Crystals of space group P31m that contain nitrogen: band gap and mean nearest-neighbour distance

For 14 crystals of space group P31m that contain nitrogen, we worked out the band gap and mean nearest-neighbour distance. The method was LDA, and the program was VASP 6.6.1. The table shows the values.

<table>
<tr><th>crystal</th><th>band gap (eV)</th><th>mean nearest-neighbour distance (Å)</th></tr>
<tr><td>AlB5N6</td><td>4.9</td><td>1.58</td></tr>
<tr><td>Al5BN6</td><td>4.6</td><td>1.75</td></tr>
<tr><td>Al5GaN6</td><td>4.0</td><td>1.88</td></tr>
<tr><td>Sc3Al3Ga5BN12</td><td>2.4</td><td>1.86</td></tr>
<tr><td>Sc3Al3In5BN12</td><td>1.1</td><td>1.91</td></tr>
<tr><td>Al2GaIn3N6</td><td>0.9</td><td>1.95</td></tr>
<tr><td>ScIn5N6</td><td>0.8</td><td>2.11</td></tr>
<tr><td>AlIn5N6</td><td>0.4</td><td>2.03</td></tr>
<tr><td>In5BN6</td><td>0.2</td><td>1.89</td></tr>
<tr><td>B6As2PN3</td><td>0.2</td><td>1.70</td></tr>
<tr><td>HfWCN</td><td>0.0</td><td>2.19</td></tr>
<tr><td>Al6AsP2N3</td><td>0.0</td><td>2.02</td></tr>
<tr><td>Ga6AsP2N3</td><td>0.0</td><td>2.06</td></tr>
<tr><td>HfWN</td><td>0.0</td><td>2.11</td></tr>
</table>

There is a trend in the table. Crystals with a larger mean nearest-neighbour distance tend to have a smaller band gap. Sc3Al3In5BN12 and B6As2PN3 go against this trend. The mean nearest-neighbour distance of Sc3Al3In5BN12 is larger (1.91 Å against 1.70 Å). But its band gap is larger (1.1 eV against 0.2 eV). HfWCN has the largest mean nearest-neighbour distance in the table, at 2.19 Å. AlB5N6 has the smallest mean nearest-neighbour distance, at 1.58 Å.